## Table of mean nearest-neighbour distance and minimum optical phonon frequency for crystals of space group Immm

The mean nearest-neighbour distance and minimum optical phonon frequency in this table rest on calculations with MACE-MPA-0 in MACE and cover 15 crystals of space group Immm.

| crystal | mean nearest-neighbour distance (Å) | min. optical phonon at Γ (cm⁻¹) |
|---|---|---|
| ReB4 | 1.89 | 187 |
| NbPt2 | 2.81 | 89 |
| VPt2 | 2.71 | 85 |
| Au2Pt | 2.87 | 72 |
| Ti2NiSi6 | 2.46 | 64 |
| Ti2MoN3 | 2.11 | -33 |
| NaLiCu2Se2 | 2.42 | -36 |
| Ca3Zn4As4 | 2.71 | -62 |
| Ta2Nb3P5 | 2.44 | -86 |
| Ge2PbSe3 | 2.84 | -90 |
| Sc4Al3N7 | 2.13 | -94 |
| Ge2PbS3 | 2.72 | -111 |
| Sr2PbO3 | 2.33 | -164 |
| ZrRu2N3 | 2.13 | -171 |
| CrInF5 | 2.04 | -185 |

No crystal here exceeds ReB4 in minimum optical phonon frequency (187 cm⁻¹), and none falls below CrInF5 (-185 cm⁻¹). Knowing the mean nearest-neighbour distance of a crystal here says little about its minimum optical phonon frequency. In the phonon table, a minus sign denotes an imaginary frequency. The presence of one means that the structure does not remain stable in this form.